This table gives elastic constant C44 and lattice parameter a for 19 crystals with the Heusler structure that contain ruthenium. Calculations done in MACE 0.3.16 at the MACE-MPA-0 level.

```
crystal  C44 (GPa)  a (Å)
LiRu2W        96.8   6.04
Zn2RhRu       99.8   6.06
CuRu2Sn      100.0   6.22
FeRu2Sn       98.0   6.24
TaAlRu2      147.7   6.18
LiZn2Ru       60.7   6.05
AlCo2Ru      109.6   5.85
CoRu2Sn      113.5   6.16
HfRu2Sn      121.8   6.41
Ni2RuSn       84.5   6.06
TiTaRu2       64.7   6.24
AlRu2W       135.5   6.11
LiCrRu2       73.1   5.82
RuWGe2        21.6   6.17
TiNbRu2       54.5   6.25
LiTaRu2       71.0   6.13
GaNi2Ru       81.7   5.86
TiAlRu2       83.6   6.11
Al2NiRu      122.0   5.89
```

For elastic constant C44, TaAlRu2 is at the top with 147.7 GPa and RuWGe2 at the bottom with 21.6 GPa. Checked elastic constant C44 against lattice parameter a. No clear relation in this set. 5 crystals contain aluminium. Their mean elastic constant C44 is 119.7 GPa. The others average 81.5 GPa.